For 12 crystals of space group P-3m1 that contain germanium, c-axis product of resistivity and mean free path and c-axis Drude plasma energy were calculated with PBEsol using VASP. The results are given below. The column for mean atomic mass is computed from the formula alone.

```
crystal   c-axis product of resistivity and mean free path (×10⁻¹⁶ Ω m²)  c-axis Drude plasma energy (eV)  mean atomic mass (u)
TiGe                                                              12.190                              3.3                 60.25
SrAl2Ge2                                                         181.220                              1.1                 57.37
LaMg2Ge2                                                          15.870                              4.3                 66.56
LaGe2Sn2                                                          17.496                              4.4                104.32
CuAuGe2                                                           11.835                              6.6                101.44
Ti3MoGe2                                                          10.328                              4.2                 64.14
LaCd2Ge2                                                          14.458                              4.9                101.80
CaAl2Ge2                                                          93.504                              1.5                 47.86
CaSi2Ge2                                                          30.180                              3.4                 48.30
Ni2Ge3                                                             8.378                              6.2                 67.06
LaAl2Ge2                                                          58.594                              2.1                 67.63
CaGe2Sn2                                                          35.521                              3.0                 84.55
```

The largest c-axis product of resistivity and mean free path in the table belongs to SrAl2Ge2 (181.220 ×10⁻¹⁶ Ω m²), the smallest to Ni2Ge3 (8.378 ×10⁻¹⁶ Ω m²). The data show a tendency for c-axis Drude plasma energy to decrease as c-axis product of resistivity and mean free path increases: entries with a larger c-axis product of resistivity and mean free path mostly have a lower c-axis Drude plasma energy. Compared with TiGe, LaGe2Sn2 has a larger c-axis product of resistivity and mean free path (17.496 ×10⁻¹⁶ Ω m² against 12.190 ×10⁻¹⁶ Ω m²) but a higher c-axis Drude plasma energy (4.4 eV against 3.3 eV), contrary to the tendency. Likewise, LaCd2Ge2 has a larger c-axis product of resistivity and mean free path than Ti3MoGe2 (14.458 ×10⁻¹⁶ Ω m² against 10.328 ×10⁻¹⁶ Ω m²) and yet a c-axis Drude plasma energy that is higher (4.9 eV against 4.2 eV).